The table lists volume per atom, density and elastic constant C44 for 17 crystals that contain carbon. All values were calculated with SevenNet-l3i5 in SevenNet.

| crystal | structure | volume per atom (Å³) | density (g/cm³) | C44 (GPa) |
|---|---|---|---|---|
| SiCO4 | I4_1md | 9.768 | 2.9 | 113 |
| NbSi7C8 | R3m | 10.948 | 3.7 | 73 |
| ZrSiC2 | P6_3mc | 13.853 | 4.3 | 22 |
| TiGeC2 | P3m1 | 12.782 | 4.7 | 42 |
| Si2GeSnC2 | P3m1 | 15.581 | 4.8 | 21 |
| SiGe3C2 | P6_3/mmc | 13.228 | 5.6 | 8 |
| ZrNbSiC | R3m | 15.141 | 6.1 | 92 |
| TaGeSnC | P3m1 | 19.371 | 8.2 | 20 |
| TmAg2B2C | I4/mmm | 13.779 | 8.4 | 6 |
| Zr2HfCN2 | P3m1 | 12.392 | 9.0 | 140 |
| Zr4Ta3VC4N4 | P3m1 | 12.033 | 9.2 | 60 |
| HfNb2C3 | P-3m1 | 11.794 | 9.4 | 191 |
| VWC2 | P-6m2 | 11.408 | 9.4 | 60 |
| Hf2Ti2CN3 | R-3m | 10.900 | 9.7 | 161 |
| Hf2AlC3 | P-3m1 | 11.866 | 9.8 | 92 |
| WMoC | I-4m2 | 12.649 | 12.8 | 63 |
| TaWC | R3m | 13.525 | 15.4 | 52 |

- HfNb2C3 has the highest elastic constant C44, at 191 GPa. TmAg2B2C has the lowest, at 6 GPa.
- Elastic constant C44 and volume per atom tend to move in opposite directions. Where the elastic constant C44 is higher, the volume per atom is usually smaller.
- ZrNbSiC and TiGeC2 are one exception. The elastic constant C44 of ZrNbSiC is higher (92 GPa against 42 GPa). But its volume per atom is larger (15.141 Å³ against 12.782 Å³).
- 4 crystals here contain hafnium. Their mean elastic constant C44 is 146 GPa. For the others, it is 49 GPa.